# Crystals that contain zirconium and their calculated minimum direct gaps

The entries in the table are the minimum direct gaps of 11 crystals that contain zirconium, computed with LDA in PySCF. The crystal structures used here had been relaxed beforehand with PBE+D3(BJ). The mean atomic mass is simply obtained from the formula, whereas the other values come from the calculations. These results say nothing about whether all of the crystals can be made. A number of them exist only on paper.

| crystal | mean atomic mass (u) | minimum direct gap (eV) |
|---|---|---|
| ZrS2 (CdI2 type) | 52 | 1.275 |
| ZrAsBr (P3m1) | 82 | 1.554 |
| ZrHf2S6 (P-3m1) | 71 | 1.375 |
| Zr2BrN2Cl (Pmm2) | 54 | 1.726 |
| Zr2SeS3 (P3m1) | 60 | 0.892 |
| ZrPtSe2S2 (Pm) | 85 | 0.589 |
| ZrHfCl8 (P2) | 55 | 3.475 |
| ZrSnS4 (P3m1) | 56 | 1.463 |
| ZrHfS4 (P-3m1) | 66 | 1.306 |
| ZrTiI2N2 (Pmm2) | 70 | 0.318 |
| ZrHfI8 (P2) | 128 | 1.784 |

Of the crystals listed, ZrHfCl8 has the largest minimum direct gap, 3.475 eV, and ZrTiI2N2 the smallest, 0.318 eV. Between the mean atomic mass and the minimum direct gap there is no clear relation in this table.